## Lattice parameter c and lattice parameter b of crystals of space group Pbcn

Each of the 6 crystals of space group Pbcn in the table was calculated with r2SCAN+rVV10 using VASP, and the columns give their lattice parameter c and lattice parameter b.

```
crystal  c (Å)  b (Å)
SnO2     5.226  5.726
Se2C     7.244  7.946
Te2C     7.632  8.338
HfO2     5.191  5.695
GeO2     4.791  5.335
TiO2     4.902  5.508
```

Every crystal keeps its place whether the table is sorted by lattice parameter b or by lattice parameter c. The lattice parameter c ranges from 4.791 Å for GeO2 to 7.632 Å for Te2C.